The following 15 crystals that contain lithium are listed with their elastic constant C44, band gap, transverse speed of sound and Poisson's ratio, as calculated with PBEsol in the unnamed program. Not all of these crystals have necessarily been made. Such calculations cannot tell which can be, and some exist only on paper.

| crystal | structure | C44 (GPa) | band gap (eV) | transverse speed of sound (km/s) | Poisson's ratio |
|---|---|---|---|---|---|
| Li5MoP2N | P4/mmm | 61 | 0.0 | 4.29 | 0.2308 |
| LiAl | Fd-3m | 57 | 0.0 | 4.43 | 0.2143 |
| LiIn3 | Cu3Au type | 12 | 0.0 | 1.42 | 0.3540 |
| LiGa2 | fluorite | 10 | 0.0 | 1.33 | 0.4031 |
| LiPt8 | I4/mmm | 125 | 0.0 | 2.25 | 0.3251 |
| Li4Ag2PbBi | R3m | 18 | 0.0 | 1.62 | 0.3156 |
| LiZn | Fd-3m | 52 | 0.0 | 2.64 | 0.2407 |
| LiScCo4Se8 | F-43m | 33 | 0.6 | 2.11 | 0.3583 |
| LiMg4B3N6 | Im-3m | 36 | 1.3 | 4.61 | 0.2863 |
| LiPbBO4 | I-4 | 40 | 1.4 | 2.40 | 0.3076 |
| Li2NbSbO6 | P4/m | 71 | 1.6 | 4.53 | 0.2361 |
| Sr2LiReO6 | Fm-3m | 70 | 1.8 | 3.01 | 0.2619 |
| LiInS2 | I-42d | 25 | 2.2 | 2.16 | 0.3202 |
| LiBS2 | I-42d | 58 | 2.2 | 3.99 | 0.2804 |
| Li6BrClO2 | P4/mmm | 47 | 4.5 | 3.87 | 0.2038 |

The highest Poisson's ratio in the table belongs to LiGa2 (0.4031), the lowest to Li6BrClO2 (0.2038). As a rule, a higher Poisson's ratio goes with a lower transverse speed of sound, though the pattern is not strict. The trend does not hold everywhere. Compared with Li6BrClO2, LiMg4B3N6 has a higher Poisson's ratio (0.2863 against 0.2038), but its transverse speed of sound is higher (4.61 km/s against 3.87 km/s). LiZn and Li2NbSbO6 have nearly the same Poisson's ratio (0.2407 and 0.2361) but clearly different values of the transverse speed of sound: 2.64 km/s and 4.53 km/s.